### Crystals of space group I-4 that contain antimony compared by maximum zone-centre phonon frequency without LO shift and lattice parameter c

Values of maximum zone-centre phonon frequency without LO shift and lattice parameter c were computed with SevenNet-l3i5 in SevenNet 0.13.0 for 6 crystals of space group I-4 that contain antimony. They are listed below. The column of mean atomic mass is derived from the formula of each crystal rather than calculated.

| crystal | max. phonon at Γ, no LO shift (cm⁻¹) | c (Å) | mean atomic mass (u) |
|---|---|---|---|
| TaReSb2O8 | 938.7 | 11.1617 | 61.6 |
| ScSbO4 | 855.0 | 8.7303 | 38.5 |
| TaMoSb2O8 | 799.8 | 11.2599 | 54.0 |
| TaOsSb2O8 | 798.8 | 11.2979 | 61.9 |
| AlIn2SbN4 | 615.9 | 9.8819 | 54.3 |
| MgCdPb2Sb4 | 222.7 | 13.8083 | 129.8 |

With 13.8083 Å, MgCdPb2Sb4 has the largest lattice parameter c in the table, while ScSbO4 has the smallest, 8.7303 Å. For most crystals in the table, a larger lattice parameter c corresponds to a higher mean atomic mass. This does not hold for TaMoSb2O8 and TaReSb2O8: TaMoSb2O8 has the larger lattice parameter c of the two, 11.2599 Å compared with 11.1617 Å, while its mean atomic mass of 54.0 u is lower than the 61.6 u of TaReSb2O8.